For 7 point defects in crystals that contain silicon, the maximum atomic spin moment and gap between filled and empty levels were calculated with r2SCAN+D3(BJ), using the unnamed plane-wave code, and the results are collected in the following table. The crystal structures had been relaxed with PBEsol before these calculations were made.

| crystal | crystal structure | defect | max. spin moment of an atom (μB) | gap between filled and empty levels (eV) |
|---|---|---|---|---|
| SiGeO4 | C222_1 | Al-doped, cell of 24 atoms | 0.175 | 0.17 |
| Mg2HfSiO6 | R3 | Sb-doped, cell of 40 atoms | 0.155 | 0.68 |
| SiGeSn2O8 | P2 | Al-doped, cell of 48 atoms | 0.104 | 0.00 |
| ThHfSi2O8 | I-4m2 | F-doped, cell of 36 atoms | 0.233 | 0.77 |
| Y2SiGeO7 | Cm | Si vacancy, cell of 54 atoms | 1.091 | 1.49 |
| Si2N2O | Cmc2_1 | N vacancy, cell of 29 atoms | 0.055 | 1.35 |
| SiGe3Sn2N8 | Cm | Sn vacancy (4-fold site), cell of 27 atoms | 0.635 | 0.06 |

The largest gap between filled and empty levels in the table is found for the Si vacancy in Y2SiGeO7, at 1.49 eV, and the smallest gap between filled and empty levels for Al-doped SiGeSn2O8, at 0.00 eV. If the crystals are sorted by maximum atomic spin moment, the values of gap between filled and empty levels show no recognisable trend.